This table lists minimum direct gap and static permittivity for 8 crystals of space group I-4, all calculated with PBE in VASP.

| crystal | minimum direct gap (eV) | static relative permittivity |
|---|---|---|
| Al2CdTe4 | 1.6 | 11 |
| GaPSe4 | 1.8 | 10 |
| Al5AsP4 | 2.0 | 11 |
| ZrSi4GeN8 | 2.3 | 15 |
| CsLiTeO4 | 2.9 | 6 |
| LiZnPS4 | 3.1 | 8 |
| ZrSi5N8 | 3.3 | 13 |
| Si5GeN8 | 3.7 | 10 |

The range of minimum direct gap runs from 1.6 eV for Al2CdTe4 up to 3.7 eV for Si5GeN8. There's no obvious trend connecting static permittivity with minimum direct gap in these data. Of the crystals listed, 3 contain silicon. Their minimum direct gap averages 3.1 eV, against 2.3 eV for the remaining ones.